## Table: surface energy, mean nearest-neighbour distance and minimum direct gap, films that contain aluminium

Table of surface energy, mean nearest-neighbour distance and minimum direct gap, calculated with r2SCAN in the unnamed code, covering 9 films that contain aluminium.

| crystal | crystal structure | film | surface energy (J/m²) | mean nearest-neighbour distance (Å) | minimum direct gap (eV) |
|---|---|---|---|---|---|
| NbAlO4(100) | P2_1 | 14.6 Å | 1.30 | 1.87 | 3.049 |
| SrAlGaSe4(100) | P4/nbm | 7.7 Å | 0.25 | 2.51 | 2.940 |
| ZnAlInO4(11-20) | R3m | 6.6 Å | 1.27 | 1.90 | 2.417 |
| Al2PN(11-20) | P3m1 | 5.2 Å | 0.79 | 1.96 | 2.035 |
| AlGaIn2P4(11-20) | P3m1 | 10.1 Å | 0.67 | 2.41 | 1.952 |
| ScAlN2(110) | P4/mmm | 15.0 Å | 1.11 | 2.10 | 1.534 |
| Al2InN3(11-20) | P3m1 | 8.1 Å | 1.75 | 1.88 | 1.440 |
| Al2In2S5O(100) | C2 | 9.1 Å | 0.49 | 2.19 | 1.338 |
| Al4GaAsP4(11-20) | R3m | 5.8 Å | 1.03 | 2.35 | 0.739 |

Most crystals with a larger mean nearest-neighbour distance have a lower surface energy, but the trend is not strict. AlGaIn2P4(11-20) goes against this: its mean nearest-neighbour distance is larger than that of Al2In2S5O(100) (2.41 Å against 2.19 Å), yet its surface energy of 0.67 J/m² is higher than the 0.49 J/m² of Al2In2S5O(100). Range of mean nearest-neighbour distance: from 1.87 Å for NbAlO4(100) up to 2.51 Å for SrAlGaSe4(100).